## How crystals of three elements compare in formation energies

Calculations with HSE06 in the unnamed plane-wave code supply the formation energies of 15 crystals of three elements, which the following table sets side by side. One column, the mean atomic mass, stands apart: the formula determines it, not the calculations.

```
crystal	structure	formation energy (eV/atom)	mean atomic mass (u)
In7CuAu4	P-43m	-0.197	138
CdPb3S4	Pm-3m	-0.533	108
Pt2SiGe3	Pn-3m	-0.376	106
CdPbS2	C2/m	-0.589	96
Ti3Ru2W	P4/mmm	-0.626	88
Ta3VC4	Pm-3m	-0.657	80
Ba4CaO5	I4/m	-2.589	67
Al3Co2Ru	P4/mmm	-0.584	50
AlAgS2	I-42d	-0.909	50
HfTi3N4	I4/mmm	-1.782	47
Ca3PbF8	Pm-3m	-3.639	40
MgZr2O5	Cmcm	-3.368	36
LiNbO3	R3c	-2.659	30
MgVN2	P3m1	-0.886	26
MgTiO3	R3c	-3.079	24
```

Crystals with a higher mean atomic mass mostly have a higher formation energy as well. The trend does not hold for Ba4CaO5 and MgVN2. The mean atomic mass of Ba4CaO5 (67 u) exceeds that of MgVN2 (26 u), while the formation energy of Ba4CaO5 (-2.589 eV/atom) is lower than the -0.886 eV/atom of MgVN2. Between Ca3PbF8, at -3.639 eV/atom, and In7CuAu4, at -0.197 eV/atom, lie the formation energies of all the other crystals. Split the table in two: 4 crystals contain oxygen and average a formation energy of -2.924 eV/atom, and the remaining ones average -0.980 eV/atom.